PBEsol calculations in the unnamed plane-wave code gave the maximum shift of a host atom, maximum gap near the Fermi level and maximum atomic spin moment listed here for 11 point defects in crystals that contain oxygen.

```
crystal      crystal structure                                      defect  max. shift of a host atom (Å)  max. gap near the Fermi level (eV)  max. spin moment of an atom (μB)
CaMo2PbO8                  I-4           Cu interstitial, cell of 25 atoms                           0.15                               1.515                             0.147
Cs3NbO8                  I-42m  Cs vacancy (8-fold site), cell of 47 atoms                           0.16                               2.773                             0.061
Li2AlGaO4                 C2/m                Al vacancy, cell of 31 atoms                           0.19                               4.560                             0.355
Mg6NiO8                  Fm-3m           Mg interstitial, cell of 31 atoms                           0.24                               1.864                             0.790
ZnAl3GaCdO8                R3m                Al vacancy, cell of 27 atoms                           0.25                               2.400                             0.471
Sc2AlGaO6                   R3                Al vacancy, cell of 39 atoms                           0.29                               4.098                             0.353
Sr3GeO5                  P-43m                Sr vacancy, cell of 35 atoms                           0.30                               2.949                             0.597
MgZnSiO4                  Imma                Si vacancy, cell of 27 atoms                           0.36                               2.702                             0.374
Ba2TaBiO6                  R-3         Ta-on-Ba antisite, cell of 40 atoms                           0.86                               1.764                             0.101
KClO3                      R3m                Cl vacancy, cell of 44 atoms                           1.22                               2.626                             0.273
YSc2InO6                    R3           Sc interstitial, cell of 41 atoms                           1.76                               1.684                             0.130
```

The largest maximum shift of a host atom was found for the Sc interstitial in YSc2InO6, at 1.76 Å. The smallest maximum shift of a host atom was that of the Cu interstitial in CaMo2PbO8, at 0.15 Å. In this set, maximum gap near the Fermi level and maximum shift of a host atom appeared unrelated.